Calculated values of surface energy and mean nearest-neighbour distance, films with (010) faces

Values of surface energy and mean nearest-neighbour distance were calculated for 16 films with (010) faces using PET-MAD-S 1.6 in UPET and are tabulated here.

```
crystal           crystal structure    film  surface energy (J/m²)  mean nearest-neighbour distance (Å)
BaSrBi(010)                    Imm2   5.3 Å                  0.365                                3.429
Sn2Sb2Te4Se(010)                 Cm  12.2 Å                  0.108                                2.838
Ge2BiSbTe5(010)                  Cm  12.1 Å                  0.092                                2.809
Y2Cl3(010)                     C2/m   7.7 Å                  0.642                                2.671
AlGa2Sb3(010)                  Imm2  19.5 Å                  0.551                                2.651
In6AsP5(010)                     Cm  12.5 Å                  0.716                                2.539
TiSiGe(010)                    Fdd2  10.7 Å                  1.733                                2.537
Cu3Pt(010)                     C2/m   6.8 Å                  1.952                                2.500
AlGa3InAs5(010)                Imm2   4.1 Å                  0.553                                2.424
Ga5SbAs2P2(010)                  Cm   8.0 Å                  0.671                                2.393
Cu2GeSe3(010)                    Cc   6.0 Å                  0.372                                2.356
NiGe(010)                      Pnma   5.2 Å                  1.548                                2.302
Na3In2CoO6(010)                C2/m  14.1 Å                  1.510                                2.091
TiVWN3(010)                    Amm2   7.1 Å                  3.125                                2.041
Zr2HfTiO8(010)                 Cmmm   3.4 Å                  2.067                                1.988
NbVO5(010)                       Cm   9.2 Å                  0.670                                1.735
```

At 3.125 J/m², the surface energy of TiVWN3(010) is the highest in the set. The surface energy of Ge2BiSbTe5(010), 0.092 J/m², is the lowest. As a rule, the mean nearest-neighbour distance falls as the surface energy rises, although individual crystals deviate. One exception is Cu3Pt(010) compared with NbVO5(010). Its surface energy of 1.952 J/m² exceeds the 0.670 J/m² of NbVO5(010), while its mean nearest-neighbour distance of 2.500 Å is larger than the 1.735 Å of NbVO5(010). Despite a similar surface energy of 0.365 J/m² for BaSrBi(010) and 0.372 J/m² for Cu2GeSe3(010), the two differ in mean nearest-neighbour distance: 3.429 Å against 2.356 Å.